Table of mean nearest-neighbour distance and minimum direct gap for crystals of space group R3m

11 crystals of space group R3m with their mean nearest-neighbour distance and minimum direct gap, calculated with PBE+D3 in CP2K 2026.2.

```
crystal	mean nearest-neighbour distance (Å)	minimum direct gap (eV)
InSe	2.6751	0.21
Zn2TeS	2.4215	0.29
AlGaSbAs	2.5318	0.30
Al2In3As4P	2.5118	0.31
GaInO2	2.0517	0.32
GaAlAs2	2.4715	0.75
Ga2AsP	2.4034	0.77
Zn3Cd5SeS7	2.4406	1.13
Al5Ga2As5P2	2.4308	1.22
CuTeCN	1.5808	1.53
Si4PbC5	1.9052	1.72
```

Crystals with a larger mean nearest-neighbour distance mostly have a smaller minimum direct gap. An exception is GaAlAs2: its mean nearest-neighbour distance is larger than that of Zn2TeS (2.4715 Å against 2.4215 Å), yet its minimum direct gap is larger (0.75 eV against 0.29 eV). Similar mean nearest-neighbour distance, different minimum direct gap: Zn2TeS has 2.4215 Å and 0.29 eV, Zn3Cd5SeS7 has 2.4406 Å and 1.13 eV.